### Band gap, mean nearest-neighbour distance and formation energy of crystals of three elements: calculated values

Calculated values of the band gap, mean nearest-neighbour distance and formation energy are reported here for 8 crystals of three elements. All calculations were carried out in VASP at the PBEsol+D3(BJ) level.

```
crystal                    band gap (eV)  mean nearest-neighbour distance (Å)  formation energy (eV/atom)
LiHO (P4/nmm)                      4.334                                1.292                     -1.6450
Mg5TeSe4 (I-4m2)                   1.916                                2.569                     -1.0828
SrSnO3 (cubic perovskite)          1.526                                2.190                     -2.4465
Al4SbAs3 (P-43m)                   0.607                                2.476                     -0.2511
As2TeC2 (P-3m1)                    0.000                                2.073                      0.8170
MgSiN2 (P-6m2)                     0.000                                1.849                      0.3125
ZnSiN2 (P-6m2)                     0.000                                1.799                      0.2270
InCuSe2 (P-4m2)                    0.000                                2.426                     -0.3337
```

Where the band gap is larger, the formation energy is mostly lower. This tendency is not followed by LiHO and SrSnO3. Although LiHO has the larger band gap (4.334 eV, compared with 1.526 eV for SrSnO3), its formation energy of -1.6450 eV/atom is higher than the -2.4465 eV/atom of SrSnO3. The highest formation energy in the table is found for As2TeC2 (0.8170 eV/atom), the lowest for SrSnO3 (-2.4465 eV/atom).